For 8 crystals of space group P4/nmm, the table gives the density, effective electron mass and volume per atom. These are calculated values, obtained with r2SCAN in the unnamed code. We include the mean atomic mass for reference. It comes from the chemical formula, not from the calculations.

```
crystal     mean atomic mass (u)  density (g/cm³)  electron mass (mₑ)  volume per atom (Å³)
BaClF                       63.9              4.5                 0.6                 23.42
LaHS                        57.3              5.2                 0.4                 18.25
NaCuTe                      71.4              5.3                 0.1                 22.54
YCuSO                       50.1              5.5                 0.4                 15.14
ZrSO                        46.4              5.6                 0.4                 13.78
BaSrZrTiO6                  46.0              5.7                 0.7                 13.38
YCuSeO                      61.9              6.3                 0.3                 16.37
BaSrHfSnO6                  61.8              7.3                 0.3                 14.02
```

Crystals with a larger volume per atom mostly have a higher mean atomic mass as well. One exception: BaClF has a larger volume per atom than NaCuTe (23.42 Å³ against 22.54 Å³), while its mean atomic mass is lower (63.9 u against 71.4 u). Whether all of these crystals can be made is not something these calculations reveal. Some exist only on paper.